The calculations used PBEsol in VASP 6.6.1 and cover 9 crystals of space group R3. For each, the table gives the lattice parameter a, shear modulus, effective electron mass and Grüneisen parameter. Calculations such as these cannot show whether every crystal in the set can be made. Some are known only on paper.

| crystal | a (Å) | shear modulus (GPa) | electron mass (mₑ) | Grüneisen parameter at 300 K |
|---|---|---|---|---|
| Al3GaO6 | 4.83 | 135.85 | 0.376 | 1.341 |
| MgZnGe2O6 | 4.97 | 81.33 | 0.277 | 1.363 |
| Sr3Ga3Si2GeH3 | 7.22 | 44.29 | 0.276 | 1.197 |
| AlGa3O6 | 4.95 | 106.25 | 0.273 | 1.392 |
| Ba2SrAl3Si3H3 | 7.40 | 41.64 | 0.266 | 1.140 |
| Sr3Ga3SiGe2H3 | 7.24 | 43.40 | 0.265 | 1.208 |
| Ca3Ga3Ge2SnH3 | 7.24 | 39.09 | 0.258 | 1.311 |
| MgCdGe2O6 | 5.06 | 74.84 | 0.257 | 1.312 |
| Ba3Al3Si2GeH3 | 7.46 | 40.96 | 0.252 | 1.153 |

In most cases, the crystals with the larger Grüneisen parameter have the smaller lattice parameter a. Ca3Ga3Ge2SnH3 and Sr3Ga3Si2GeH3 run against this tendency. Ca3Ga3Ge2SnH3 has the larger Grüneisen parameter of the two (1.311 against 1.197), yet its lattice parameter a is larger (7.24 Å against 7.22 Å). A mean Grüneisen parameter of 1.175 is found for the 4 crystals that contain silicon, while the other crystals average 1.344.